**Calculated band gap and electron affinity for films with (100) faces**

This table gives computed band gap and electron affinity for 12 films with (100) faces. The calculations used WC as implemented in GPAW. Structural relaxation preceded these calculations and used r2SCAN.

```
crystal,crystal structure,film,band gap (eV),electron affinity (eV)
TiO2(100),rutile,6.9 Å,2.1,5.61
SiGeO4(100),Cmmm,15.3 Å,2.7,5.21
GaTlSe2(100),I4/mcm,4.0 Å,0.8,4.57
Ga3In2Sb5(100),Imm2,6.7 Å,0.2,4.35
TiWO5(100),Pmn2_1,3.8 Å,2.6,4.30
AlInAsP(100),Pmn2_1,10.2 Å,1.1,4.27
Al4InSb4P(100),I-4,9.6 Å,0.5,4.26
Ga2In3As5(100),Imm2,8.4 Å,1.1,3.84
SiGe(100),Ama2,"9.8 Å, H-capped",1.0,3.39
MgZn2Te3(100),Imm2,4.4 Å,2.8,2.82
BaH2(100),Pnma,16.6 Å,2.6,2.11
RbO(100),Immm,6.2 Å,0.8,1.21
```

The band gap and the electron affinity show no clear relation in this table. For the 4 crystals that contain indium, the band gap averages 0.7 eV. For the others, it averages 1.9 eV.